The table covers 16 crystals of space group P-4m2. Their minimum direct gap and formation energy were not measured but calculated, using AM05 as implemented in SIESTA.

```
crystal     minimum direct gap (eV)  formation energy (eV/atom)
ZrHfO4                          4.3                       −3.53
Mg2SeS                          2.9                       −1.31
HfTiO4                          2.4                       −3.26
HfSiO4                          2.1                       −2.68
Mg2TeS                          2.0                       −1.05
Zn2SeS                          1.8                       −0.70
Al2GaInN4                       1.8                       −0.87
Al2GaInP4                       1.7                       −0.40
Zn2TeS                          1.2                       −0.49
HfGeO4                          0.9                       −2.37
GaBP2                           0.7                       −0.22
SiGe3                           0.6                        0.01
Al2GaInSb4                      0.5                       −0.10
In4AsP3                         0.4                       −0.21
YGaP2                           0.3                       −0.55
Rb3K3Cu2O2                      0.2                       −0.34
```

A larger minimum direct gap tended to go with a lower formation energy in this table. GaBP2 and YGaP2 did not fit this. The minimum direct gap of GaBP2 was larger (0.7 eV against 0.3 eV), but its formation energy, −0.22 eV/atom, was higher than the −0.55 eV/atom of YGaP2.

Likewise, SiGe3 had a larger minimum direct gap than Rb3K3Cu2O2, 0.6 eV compared with 0.2 eV. Its formation energy, at 0.01 eV/atom, was nevertheless higher than the −0.34 eV/atom recorded for Rb3K3Cu2O2. The 4 crystals that contain hafnium averaged 2.4 eV in minimum direct gap, while all other crystals averaged 1.2 eV. The minimum direct gap was largest for ZrHfO4 and smallest for Rb3K3Cu2O2, with values of 4.3 eV and 0.2 eV.